**Calculated minimum direct gap and effective hole mass for a set of single layers**

For 7 single layers, the minimum direct gap and effective hole mass were computed with r2SCAN+D4 in VASP. The table shows them. The structures used here were relaxed beforehand with PBE+D3(BJ).

```
crystal	minimum direct gap (eV)	hole mass (mₑ)
In6TeSe4S	2.0	0.316
InSbSe3	1.5	0.379
Sb4Te3Se3	1.0	0.470
Bi3SbTe6	1.3	0.507
MgAl2S4	3.0	0.670
Al2SeS	3.1	2.352
LiIO4	3.5	2.752
```

Crystals with a larger effective hole mass mostly have a larger minimum direct gap as well, though not without exceptions. Not every pair follows the tendency. Sb4Te3Se3 has a larger effective hole mass than In6TeSe4S (0.470 mₑ against 0.316 mₑ), yet its minimum direct gap of 1.0 eV is smaller than the 2.0 eV of In6TeSe4S. The effective hole mass is largest for LiIO4 (2.752 mₑ) and smallest for In6TeSe4S (0.316 mₑ). Split the table by whether the crystals contain tellurium: the 3 that do average 0.431 mₑ in effective hole mass, the others 1.538 mₑ.